### A table of formation energy, volume per atom and minimum direct gap for crystals that contain cadmium

The table below gives the formation energy, volume per atom and minimum direct gap for 7 crystals that contain cadmium. All numbers come from r2SCAN calculations run in the unnamed plane-wave code.

```
crystal,structure,formation energy (eV/atom),volume per atom (Å³),minimum direct gap (eV)
Cd2SeS,P4/nmm,-0.694,21.66,1.1
Cd2PbSe2S,P-3m1,-0.673,24.01,1.4
CaCdSi2O6,C2/c,-2.799,12.20,4.6
Mg2CdWSe6,Imm2,-0.557,30.81,0.5
ZnCd2S3,C2,-0.873,23.26,1.8
CdSiN2,Pna2_1,-0.733,11.85,2.5
Be4CdSe2S3,R3m,-0.966,17.50,2.6
```

- The volume per atom and the minimum direct gap seem to move in opposite directions. There may be exceptions to this.
- One exception can be seen when Cd2PbSe2S is compared with Cd2SeS. Cd2PbSe2S has the larger volume per atom, 24.01 Å³ against 21.66 Å³. But its minimum direct gap is larger, 1.4 eV against 1.1 eV.
- I split the table into two groups. The 4 crystals that contain selenium have a mean volume per atom of 23.50 Å³. For the rest, the mean is 15.77 Å³.
- Of all crystals in the table, Mg2CdWSe6 has the largest volume per atom, at 30.81 Å³. CdSiN2 has the smallest volume per atom, at 11.85 Å³.